Calculated maximum shift of a host atom, outward shift of the neighbours and defect formation energy across indium vacancies

UPET was used to compute the maximum shift of a host atom, outward shift of the neighbours and defect formation energy of 18 indium vacancies with PET-OMat-S. The table collects the results.

| crystal | crystal structure | defect | max. shift of a host atom (Å) | mean outward shift of neighbours (Å) | defect formation energy (eV) |
|---|---|---|---|---|---|
| ScAl2InO6 | R3 | In vacancy, cell of 39 atoms | 0.227 | 0.14 | 7.5 |
| In2TeSe | R-3m | In vacancy, cell of 27 atoms | 0.193 | 0.08 | 0.3 |
| Al2Ga2In3Sb7 | R3m | In vacancy (site 2 of 3), cell of 41 atoms | 0.452 | -0.42 | 1.9 |
| AlInP2 | P3m1 | In vacancy (site 1 of 2), cell of 31 atoms | 0.203 | -0.17 | 3.8 |
| Ga5In2As7 | Cm | In vacancy (site 2 of 2), cell of 27 atoms | 0.385 | -0.32 | 2.8 |
| In3SbAsP | Cm | In vacancy (next to 2 As, 1 P and 1 Sb), cell of 35 atoms | 0.517 | -0.35 | 2.8 |
| AlIn3N4 | P3m1 | In vacancy (site 1 of 3), cell of 31 atoms | 0.221 | 0.19 | 5.8 |
| In3Ni2 | P-3m1 | In vacancy (6-fold site), cell of 29 atoms | 0.238 | 0.08 | 1.4 |
| AlIn2Sb3 | P3m1 | In vacancy (site 2 of 2), cell of 23 atoms | 0.371 | -0.33 | 2.2 |
| AlInCu2O4 | Pnnm | In vacancy, cell of 31 atoms | 0.095 | 0.09 | 5.2 |
| Al5InN6 | P3m1 | In vacancy, cell of 47 atoms | 0.158 | 0.09 | 4.4 |
| In3AsP2 | Imm2 | In vacancy (next to 2 As and 2 P), cell of 29 atoms | 0.476 | -0.31 | 3.5 |
| In2Ni6BiSb | Pmm2 | In vacancy (site 1 of 2), cell of 29 atoms | 0.684 | 0.11 | 2.4 |
| GaInAsP | R3m | In vacancy, cell of 27 atoms | 0.568 | -0.44 | 2.4 |
| InAlSb2 | R3m | In vacancy, cell of 27 atoms | 0.531 | -0.44 | 2.1 |
| InAs | wurtzite | In vacancy, cell of 35 atoms | 0.312 | -0.29 | 2.6 |
| Ga2InN3 | I-4m2 | In vacancy, cell of 29 atoms | 0.120 | 0.11 | 5.6 |
| LiInSnO4 | Pmc2_1 | In vacancy, cell of 27 atoms | 1.617 | 0.21 | 8.4 |

The In vacancy in LiInSnO4 has the highest defect formation energy in the table, at 8.4 eV. The In vacancy in In2TeSe has the lowest, at 0.3 eV. There is a clear trend. A higher defect formation energy tends to come with a larger outward shift of the neighbours. A few crystals may break it.

Not every crystal fits. The In vacancy in In3SbAsP has a higher defect formation energy than the In vacancy in In2TeSe, 2.8 eV against 0.3 eV. Yet its outward shift of the neighbours is smaller, -0.35 Å against 0.08 Å. The same happens with the In vacancy in AlInP2 and the In vacancy in In2Ni6BiSb. Of the two, the In vacancy in AlInP2 has the higher defect formation energy (3.8 eV against 2.4 eV). Its outward shift of the neighbours, though, is smaller: -0.17 Å against 0.11 Å. Group the crystals by whether they contain oxygen. The 3 that do have a mean defect formation energy of 7.0 eV. The others have 2.9 eV.